### Defect formation energy and density of states near the Fermi level of point defects in crystals that contain selenium

What the table holds is the defect formation energy and density of states near the Fermi level of 7 point defects in crystals that contain selenium, and every value comes from a PBEsol calculation run in GPAW.

| crystal | crystal structure | defect | defect formation energy (eV) | DOS within 0.4 eV of the Fermi level (states/eV per atom) |
|---|---|---|---|---|
| Zr2As3Se | P4mm | Zr vacancy (next to 8 As and 1 Se), cell of 23 atoms | 4.407 | 0.33 |
| NbW2Se3S3 | – | Se vacancy (next to 3 W), sheet, cell of 26 atoms | 2.707 | 0.36 |
| PdPtTe2Se2 | Pm | Se-on-Pd antisite, cell of 24 atoms | 1.161 | 0.38 |
| GaIn2Te2Se | P3m1 | Te-on-Ga antisite, cell of 24 atoms | 0.873 | 0.44 |
| CuSe2 | Pnnm | Cu-on-Se antisite, cell of 24 atoms | 1.454 | 0.48 |
| Sr5Si2Se | P4/mmm | Se-on-Si antisite, cell of 32 atoms | -3.455 | 0.54 |
| NiSe2 | Pa-3 | Ni vacancy, cell of 23 atoms | 1.056 | 0.60 |

Most of the time, the crystal with the higher density of states near the Fermi level is the one with the lower defect formation energy. Not every pair fits. With 0.48 states/eV per atom, the Cu-on-Se antisite in CuSe2 has a higher density of states near the Fermi level than the Se-on-Pd antisite in PdPtTe2Se2 (0.38 states/eV per atom), and still its defect formation energy of 1.454 eV is higher than that of the Se-on-Pd antisite in PdPtTe2Se2, 1.161 eV. Nothing in the table has a defect formation energy above that of the Zr vacancy in Zr2As3Se, 4.407 eV, or below that of the Se-on-Si antisite in Sr5Si2Se, -3.455 eV.